## Crystals that contain tin: calculated Fermi velocity and density of states near the Fermi level

We used GPAW 26.7.0 with WC to calculate the Fermi velocity and density of states near the Fermi level of 10 crystals that contain tin, and the table summarizes what came out. Each structure was first relaxed with PBE, and these calculations started from the result. The mean atomic mass listed in the table is taken from the formula rather than from the calculations.

```
crystal           mean Fermi velocity (×10⁵ m/s)  DOS within 0.2 eV of the Fermi level (states/eV per atom)  mean atomic mass (u)
V2GeSn (P3m1)                               2.98                                                       1.16                  73.3
Ta2GeSn (P3m1)                              3.16                                                       1.33                 138.3
HgSnBiAs (R3m)                              4.36                                                       0.44                 150.8
Hf2GeSn (P3m1)                              4.84                                                       0.84                 137.1
SnPbBiSb (R3m)                              6.52                                                       0.53                 164.2
GeSnPb2 (P3m1)                              7.33                                                       0.58                 151.4
AuPdSn2 (P-3m1)                             8.84                                                       0.39                 135.2
GaSn (NiAs type)                           11.07                                                       0.48                  94.2
SiSn (I-4m2)                               12.05                                                       0.42                  73.4
GaSn (CsCl type)                           13.60                                                       0.48                  94.2
```

The highest Fermi velocity in the table belongs to GaSn (CsCl type), at 13.60 ×10⁵ m/s, while V2GeSn has the lowest, at 2.98 ×10⁵ m/s. As a rule, though not in every case, the crystals with a higher density of states near the Fermi level are those with a lower Fermi velocity. A counterexample is GeSnPb2, whose density of states near the Fermi level (0.58 states/eV per atom) is higher than that of HgSnBiAs (0.44 states/eV per atom) but whose Fermi velocity (7.33 ×10⁵ m/s) is higher than the value for HgSnBiAs (4.36 ×10⁵ m/s).